# Calculated outward shift of the neighbours and maximum shift of a host atom for point defects in crystals that contain scandium

Calculated values only: outward shift of the neighbours and maximum shift of a host atom of 12 point defects in crystals that contain scandium, obtained with UPET 0.3.1 at the PET-OMat-S level.

```
crystal    crystal structure                                                                defect  mean outward shift of neighbours (Å)  max. shift of a host atom (Å)
Y2ScInN4                R-3m                                    Sc-on-Y antisite, cell of 32 atoms                                 -0.07                          0.069
Sc3In             Cu3Au type                                          Sc vacancy, cell of 31 atoms                                 -0.04                          0.081
Sc2AlInO6                 R3                             O vacancy (site 2 of 2), cell of 39 atoms                                 -0.01                          0.448
Sc2AlInN4               Pmm2                             N vacancy (site 1 of 4), cell of 31 atoms                                 -0.01                          0.691
ScTlS2              P6_3/mmc  Sc vacancy, +1% biaxial strain in the (0001) plane, cell of 31 atoms                                 -0.01                          0.727
ScAlN2                  C2/m                   N vacancy (next to 4 Al and 2 Sc), cell of 31 atoms                                  0.04                          0.104
Sc3In2N5                C2/m                     In-on-Sc antisite (site 2 of 2), cell of 30 atoms                                  0.05                          0.054
Sc2AlGaO6                 R3                                   Ga-on-Al antisite, cell of 40 atoms                                  0.06                          0.071
YSc2AlN4                  P2                             Y vacancy (site 1 of 2), cell of 31 atoms                                  0.10                          0.223
YSc2InN4                 R3m                                           Y vacancy, cell of 31 atoms                                  0.13                          0.145
YSc5N6                  C2/m                            Sc vacancy (site 1 of 3), cell of 23 atoms                                  0.17                          0.191
ScGaN2                  P3m1                                          Ga vacancy, cell of 35 atoms                                  0.32                          0.390
```

No clear relation between outward shift of the neighbours and maximum shift of a host atom shows up in this table. Of all entries, the Sc vacancy in ScTlS2 has the largest maximum shift of a host atom (0.727 Å) and the In-on-Sc antisite in Sc3In2N5 the smallest (0.054 Å).